Here you find 7 point defects in crystals that contain zinc with their distance to the site's neighbours and change in volume per atom, each calculated with MACE-MPA-0 in MACE.

```
crystal    crystal structure                      defect  mean distance to neighbours (Å)  change in volume (%)
Cu2ZnSnS4              I-42m  Al-doped, cell of 32 atoms                             2.31                   0.1
InGaZnO4                 R3m  Ta-doped, cell of 28 atoms                             2.04                   1.5
Mg4Zn3O7                 R3m                    8.33% Ag                             2.34                   1.7
Sr2ZnN2               I4/mmm   Y-doped, cell of 25 atoms                             2.45                  -2.5
Zn3Al5                  P2/m                    16.7% Mg                             2.89                   2.4
MgZn2O3               Cmc2_1  Ga-doped, cell of 24 atoms                             1.90                   0.7
ZnCu               CsCl type                    12.5% Li                             2.56                  -0.3
```

The change in volume per atom ranges from -2.5 % for Y-doped Sr2ZnN2 up to 2.4 % for Zn3Al5 with 16.7% Mg. This set of crystals shows no clear link between change in volume per atom and distance to the site's neighbours. Split the table into the 3 crystals that contain oxygen and the rest. The mean change in volume per atom is 1.3 % in the first group and -0.1 % in the second.